## Computed density and mean nearest-neighbour distance across crystals that contain oxygen

For this screening we calculated the density and mean nearest-neighbour distance of 7 crystals that contain oxygen using r2SCAN+D3(BJ) as implemented in VASP, and the results are collected in the table.

| crystal | structure | density (g/cm³) | mean nearest-neighbour distance (Å) |
|---|---|---|---|
| Mg2SO4 | P2/c | 2.30 | 1.639 |
| Al2CdSnO6 | P-3m1 | 5.49 | 1.905 |
| Bi2SeO5 | Aem2 | 7.58 | 1.935 |
| Mg2CdSn5O8 | Pm | 5.41 | 2.091 |
| Sn2SeO3 | R-3m | 5.98 | 2.198 |
| CdSn5O6 | P4mm | 6.48 | 2.203 |
| SnPbO2 | P2_1/m | 7.93 | 2.203 |

Crystals with a larger mean nearest-neighbour distance mostly have a higher density as well, though the trend is not strict. Compare Sn2SeO3 with Bi2SeO5: the mean nearest-neighbour distance is larger for Sn2SeO3 (2.198 Å against 1.935 Å), while the density is lower (5.98 g/cm³ against 7.58 g/cm³).